### Table of maximum atomic spin moment and maximum gap near the Fermi level for point defects in crystals that contain silicon

The table below lists the maximum atomic spin moment and maximum gap near the Fermi level of 10 point defects in crystals that contain silicon, calculated with HSE03 in VASP 6.6.1. Structural relaxation was carried out separately, using PBEsol, before the properties were calculated.

| crystal | crystal structure | defect | max. spin moment of an atom (μB) | max. gap near the Fermi level (eV) |
|---|---|---|---|---|
| SiO2 | P4_2/mnm | Si vacancy, cell of 23 atoms | 0.49 | 5.503 |
| Si3N4 | I-43d | B-doped, cell of 28 atoms | 0.09 | 4.557 |
| SiGeN2O | P2_1 | 16.7% B | 0.41 | 4.090 |
| Si2GeN4 | Pm | C-doped, cell of 28 atoms | 0.38 | 2.628 |
| HfSiO4 | F-43m | Ag-doped, cell of 24 atoms | 0.22 | 2.395 |
| SiGe2Sn3N8 | C2/m | Ga-doped, cell of 28 atoms | 0.14 | 1.808 |
| Si5GeN8 | Pm | N vacancy (site 1 of 8), cell of 27 atoms | 0.23 | 1.777 |
| SiGe5N8 | Pm | Ge vacancy (site 3 of 5), cell of 27 atoms | 0.80 | 1.538 |
| TiSiC2 | P3m1 | P-doped, cell of 36 atoms | 0.17 | 0.969 |
| Si | Cmcm | Si vacancy (site 1 of 3), cell of 59 atoms | 0.20 | 0.448 |

The maximum gap near the Fermi level does not appear to follow the maximum atomic spin moment in any consistent way here. The largest maximum gap near the Fermi level in the table belongs to the Si vacancy in SiO2, at 5.503 eV, and the smallest to the Si vacancy in Si, at 0.448 eV. For the 3 entries that contain oxygen, the mean maximum gap near the Fermi level comes to 3.996 eV. For all other entries it is 1.961 eV.